## Films that contain tellurium: work function and mean nearest-neighbour distance

This table gives work function and mean nearest-neighbour distance for 11 films that contain tellurium, all values calculated with r2SCAN in the unnamed code.

```
crystal           crystal structure                     film  work function (eV)  mean nearest-neighbour distance (Å)
Ni3Te2(001)                  P2_1/m                   15.2 Å               4.701                                2.485
Zn2InTe3(001)                     –   9 Å, Zn at the surface               4.370                                2.817
La4InTe3(100)                I4/mmm                    9.6 Å               3.048                                3.185
Pd4As4TeSe3(110)                  –   9 Å, Te at the surface               4.809                                2.460
ZrGeTe(100)                  P4/nmm                    3.8 Å               4.547                                2.737
Ti3TeS2(10-10)                    –   8 Å, Te at the surface               4.016                                2.462
Cu2TeSe(110)                      –   8 Å, Te at the surface               5.261                                2.390
Cu3SbTe4(100)                 I-42m                    9.0 Å               5.074                                2.559
LaScTe(100)                  P4/nmm                   11.1 Å               3.050                                3.123
PdTe2(10-10)                      –  11 Å, Te at the surface               4.940                                2.671
InCd2Te3(001)                     –   9 Å, Cd at the surface               4.434                                3.011
```

La4InTe3(100) has the smallest work function (3.048 eV), and Cu2TeSe(110) the largest (5.261 eV). Crystals with a larger mean nearest-neighbour distance generally have a smaller work function. Although the mean nearest-neighbour distance of ZrGeTe(100) is larger than that of Ti3TeS2(10-10) (2.737 Å against 2.462 Å), its work function is larger (4.547 eV against 4.016 eV).